# Minimum optical phonon frequency and elastic constant C44 of crystals of space group R3m

For 14 crystals of space group R3m, the table gives the minimum optical phonon frequency and elastic constant C44 as calculated with PET-OMat-S using UPET 0.3.1.

```
crystal	min. optical phonon at Γ (cm⁻¹)	C44 (GPa)
Nb4CrCN4	83.37	143
Ta2GaC	108.45	124
B7Sb2As2P3	66.24	101
Zr2Co2SbP	124.17	87
CaMgFe4O8	119.27	63
Sc2Ni2SnSe	97.33	47
Ga5As4N	42.40	33
Be3HgSe2S2	27.11	31
ScIn3B3	76.30	30
Ge2SnPb	31.35	20
Zn5Te4Se	28.03	18
InCuSe2	36.20	14
Mg5Hg3Se4S4	16.21	14
Mg2TeSe	43.95	11
```

Where the minimum optical phonon frequency is higher, the elastic constant C44 is usually higher as well. Mg2TeSe runs against this: its minimum optical phonon frequency is higher than that of Be3HgSe2S2 (43.95 cm⁻¹ against 27.11 cm⁻¹), yet its elastic constant C44 is lower (11 GPa against 31 GPa). The 6 crystals that contain selenium have a mean minimum optical phonon frequency of 41.47 cm⁻¹. The others average 81.44 cm⁻¹. The minimum optical phonon frequency ranges from 16.21 cm⁻¹ for Mg5Hg3Se4S4 to 124.17 cm⁻¹ for Zr2Co2SbP.